This table gives calculated bulk modulus, Poisson's ratio and longitudinal speed of sound for 11 crystals that contain silicon. The method is MACE-MPA-0, and the calculations were done in MACE 0.3.16. The mean atomic mass comes from the formula alone, not from the calculations.

<table>
<tr><th>crystal</th><th>mean atomic mass (u)</th><th>bulk modulus (GPa)</th><th>Poisson's ratio</th><th>longitudinal speed of sound (km/s)</th></tr>
<tr><td>YbScSi2 (Amm2)</td><td>68.54</td><td>73.14</td><td>0.2233</td><td>5.0</td></tr>
<tr><td>TaW3Si4Ge4 (Cm)</td><td>94.61</td><td>212.40</td><td>0.2238</td><td>6.1</td></tr>
<tr><td>TiSiGe2O8 (Pmmn)</td><td>29.10</td><td>218.85</td><td>0.2379</td><td>8.9</td></tr>
<tr><td>Na2MgSiO4 (C222_1)</td><td>20.30</td><td>67.65</td><td>0.2934</td><td>6.6</td></tr>
<tr><td>YScSi2O7 (C2)</td><td>27.46</td><td>141.05</td><td>0.3040</td><td>7.9</td></tr>
<tr><td>Ni4Si3Ge (P2_1)</td><td>48.96</td><td>156.89</td><td>0.3068</td><td>6.2</td></tr>
<tr><td>PtIr3Si2Ge2 (Pm)</td><td>121.65</td><td>195.67</td><td>0.3192</td><td>4.8</td></tr>
<tr><td>Co3RuSi2Ge2 (Cm)</td><td>59.91</td><td>178.81</td><td>0.3224</td><td>6.0</td></tr>
<tr><td>Hf2TiNiSi4 (Pm)</td><td>71.98</td><td>144.89</td><td>0.3334</td><td>5.3</td></tr>
<tr><td>Ru5Si3Ge2 (P2/m)</td><td>73.49</td><td>291.33</td><td>0.3434</td><td>6.8</td></tr>
<tr><td>Pt2SiGe (Pmc2_1)</td><td>122.72</td><td>166.51</td><td>0.3574</td><td>4.3</td></tr>
</table>

There is a broad trend in the table. A higher mean atomic mass tends to go with a lower longitudinal speed of sound, though not in every case. TaW3Si4Ge4 and YbScSi2 go against this. Although TaW3Si4Ge4 has the higher mean atomic mass of the two (94.61 u and 68.54 u), its longitudinal speed of sound of 6.1 km/s is higher than the 5.0 km/s of YbScSi2. Ru5Si3Ge2 and Co3RuSi2Ge2 also go against the tendency. Ru5Si3Ge2 has the higher mean atomic mass (73.49 u against 59.91 u), yet its longitudinal speed of sound is higher than that of Co3RuSi2Ge2: 6.8 km/s against 6.0 km/s. The 3 crystals that contain oxygen have a mean longitudinal speed of sound of 7.8 km/s. For the others, the mean is 5.6 km/s.